In the table below, 18 point defects in crystals that contain silicon are listed together with their maximum shift of a host atom, outward shift of the neighbours and density of states near the Fermi level, which were calculated with r2SCAN using VASP 6.6.1.

<table>
<tr><th>crystal</th><th>crystal structure</th><th>defect</th><th>max. shift of a host atom (Å)</th><th>mean outward shift of neighbours (Å)</th><th>DOS within 0.4 eV of the Fermi level (states/eV per atom)</th></tr>
<tr><td>Si4Ge3Sn</td><td>P3m1</td><td>Si vacancy (next to 4 Si), cell of 31 atoms</td><td>2.00</td><td>−0.570</td><td>0.2</td></tr>
<tr><td>Si4SnC</td><td>Imm2</td><td>Si vacancy (site 2 of 4), cell of 29 atoms</td><td>0.48</td><td>−0.307</td><td>0.1</td></tr>
<tr><td>Si3Ge2Sn2C3</td><td>P3m1</td><td>C-on-Si antisite (site 3 of 3), cell of 30 atoms</td><td>0.30</td><td>−0.298</td><td>0.1</td></tr>
<tr><td>Si2GeSnC2</td><td>Cm</td><td>Ge vacancy, cell of 35 atoms</td><td>0.40</td><td>−0.207</td><td>0.1</td></tr>
<tr><td>ZrSiO</td><td>P4/nmm</td><td>Si vacancy, cell of 23 atoms</td><td>0.16</td><td>−0.162</td><td>0.3</td></tr>
<tr><td>Si5GeC4</td><td>Imm2</td><td>C vacancy (site 1 of 2), cell of 29 atoms</td><td>0.51</td><td>−0.119</td><td>0.1</td></tr>
<tr><td>Ti2TaNbSi4</td><td>Pmmm</td><td>Ti vacancy (next to 8 Si and 4 Ta), cell of 31 atoms</td><td>0.27</td><td>−0.110</td><td>0.5</td></tr>
<tr><td>TiMoSi4</td><td>P2/c</td><td>Ti vacancy, cell of 23 atoms</td><td>0.19</td><td>−0.055</td><td>0.3</td></tr>
<tr><td>Mg14SiSb</td><td>P-6m2</td><td>Mg vacancy (next to 12 Mg), cell of 31 atoms</td><td>0.14</td><td>−0.024</td><td>0.4</td></tr>
<tr><td>W3MoSi6Ge2</td><td>Pm</td><td>Si vacancy (next to 1 Mo, 5 Si and 4 W), cell of 23 atoms</td><td>0.14</td><td>−0.023</td><td>0.4</td></tr>
<tr><td>W4MoSi10</td><td>Immm</td><td>Mo-on-W antisite (site 1 of 2), cell of 30 atoms</td><td>0.00</td><td>−0.002</td><td>0.1</td></tr>
<tr><td>Co3Si2</td><td>P-6m2</td><td>Si vacancy (8-fold site), cell of 29 atoms</td><td>0.32</td><td>0.026</td><td>0.7</td></tr>
<tr><td>TiPd5Si</td><td>P4/mmm</td><td>Ti-on-Si antisite, cell of 28 atoms</td><td>0.06</td><td>0.053</td><td>0.4</td></tr>
<tr><td>CoIrSi4</td><td>P4/mmm</td><td>Si-on-Co antisite, cell of 24 atoms</td><td>0.17</td><td>0.171</td><td>0.2</td></tr>
<tr><td>SrAg2Si2</td><td>I4/mmm</td><td>Ag-on-Si antisite, cell of 25 atoms</td><td>0.21</td><td>0.182</td><td>0.3</td></tr>
<tr><td>Si11C</td><td>Pm</td><td>Si vacancy (site 8 of 11), cell of 23 atoms</td><td>0.71</td><td>0.234</td><td>0.1</td></tr>
<tr><td>SiGe2C</td><td>P-4m2</td><td>Si-on-C antisite, cell of 32 atoms</td><td>0.30</td><td>0.291</td><td>0.0</td></tr>
<tr><td>TaSiC2</td><td>R3m</td><td>Si vacancy, cell of 27 atoms</td><td>0.41</td><td>0.361</td><td>0.3</td></tr>
</table>

In this set, the outward shift of the neighbours is largest for the Si vacancy in TaSiC2 and smallest for the Si vacancy in Si4Ge3Sn, with values of 0.361 Å and −0.570 Å. No clear relation between the maximum shift of a host atom and the outward shift of the neighbours is seen in this table. The mean outward shift of the neighbours is −0.345 Å among the 4 crystals that contain tin and 0.059 Å among those that do not.